Computed gap between filled and empty levels, defect formation energy and maximum shift of a host atom of selected point defects in crystals that contain bromine

This table gives the gap between filled and empty levels, defect formation energy and maximum shift of a host atom of 7 point defects in crystals that contain bromine, as obtained from rVV10 calculations carried out in the unnamed code.

| crystal | crystal structure | defect | gap between filled and empty levels (eV) | defect formation energy (eV) | max. shift of a host atom (Å) |
|---|---|---|---|---|---|
| ThCa2HfBr12 | Pmm2 | Br vacancy (site 8 of 8), cell of 31 atoms | 0.00 | 3.056 | 0.595 |
| Mo2SBr2 | Cmcm | S interstitial, cell of 31 atoms | 0.97 | 0.872 | 1.559 |
| PbBr2 | P3m1 | Pb interstitial, cell of 37 atoms | 0.42 | 5.023 | 1.185 |
| FeBr3 | R-3 | Fe vacancy, −2.4% biaxial strain in the (0001) plane, cell of 31 atoms | 0.00 | 3.322 | 0.231 |
| CrSBr | Pmmn | Cr vacancy, cell of 35 atoms | 0.04 | 3.026 | 0.250 |
| In2Bi2As3Br3 | – | As-on-In antisite (next to 1 As and 5 Br), sheet, cell of 20 atoms | 0.48 | 1.275 | 0.670 |
| BiBrO | P4/nmm | H interstitial, cell of 25 atoms | 0.00 | 1.753 | 0.609 |

Looking down the table, one sees that the maximum shift of a host atom mostly follows the gap between filled and empty levels: crystals with a larger gap between filled and empty levels usually have a larger maximum shift of a host atom. A comparison of the Cr vacancy in CrSBr with the H interstitial in BiBrO runs against this tendency: the Cr vacancy in CrSBr has a larger gap between filled and empty levels (0.04 eV against 0.00 eV), and yet its maximum shift of a host atom, 0.250 Å, is smaller than the 0.609 Å of the H interstitial in BiBrO. Defect energies are for neutral defects, with atoms exchanged with the pure elements.